Films with (001) faces: work function and mean nearest-neighbour distance

Here you find 19 films with (001) faces with their work function and mean nearest-neighbour distance, all calculated with PBEsol using GPAW.

```
crystal           crystal structure                     film  work function (eV)  mean nearest-neighbour distance (Å)
YS(001)                   rock salt                   10.9 Å                 2.5                                2.692
CaSi(001)                      Cmcm                    3.9 Å                 2.8                                2.657
Li9Al4(001)                     P-1                   15.4 Å                 2.9                                2.693
TiNb2(001)                        –  10 Å, Ti at the surface                 3.4                                2.763
Ta(001)                         bcc                   14.8 Å                 3.9                                2.792
In(001)                      I4/mmm                    9.1 Å                 4.1                                3.293
Al4Ga(001)                     C2/m                    6.1 Å                 4.3                                2.789
InFe(001)                         –   7 Å, Fe at the surface                 4.4                                2.614
Ta2NbSi3Ge3(001)                 C2                   20.0 Å                 4.5                                2.576
MoGe2(001)                        –   8 Å, Ge at the surface                 4.5                                2.649
Zn(001)                         fcc                    9.6 Å                 4.5                                2.703
CoGe(001)                     P2_13                    6.8 Å                 4.6                                2.335
Al2Cu3(001)                    C2/m                    5.2 Å                 4.6                                2.425
AgAu2Sn(001)                   Cmcm                    4.9 Å                 4.6                                2.907
PtGe2(001)                     Pnnm                   11.7 Å                 4.6                                2.462
NiSi(001)                     P2_13                    4.5 Å                 4.8                                2.273
ZrB12(001)                    Fm-3m                   11.1 Å                 5.3                                1.745
S(001)                        Pm-3m                    5.1 Å                 5.5                                2.538
GeO2(001)                  I4_1/amd                    4.6 Å                 6.7                                1.911
```

A larger mean nearest-neighbour distance tends to come with a smaller work function here, although the pattern is not strict. Among the exceptions I count AgAu2Sn(001) and CaSi(001). Here the crystal with the larger mean nearest-neighbour distance, AgAu2Sn(001) (2.907 Å against 2.657 Å), has the larger work function (4.6 eV against 2.8 eV). The same happens with In(001) and YS(001). Although the mean nearest-neighbour distance of In(001) is larger than that of YS(001) (3.293 Å and 2.692 Å), the work function of In(001) is larger: 4.1 eV compared with 2.5 eV. The largest work function in the table belongs to GeO2(001) (6.7 eV), the smallest to YS(001) (2.5 eV). I split the table into the 5 crystals that contain germanium and the remaining ones. Their mean work functions are 5.0 eV and 4.1 eV. With mean nearest-neighbour distance values of 2.657 Å and 2.703 Å, CaSi(001) and Zn(001) are hard to tell apart by mean nearest-neighbour distance. Their work function separates them clearly, 2.8 eV against 4.5 eV.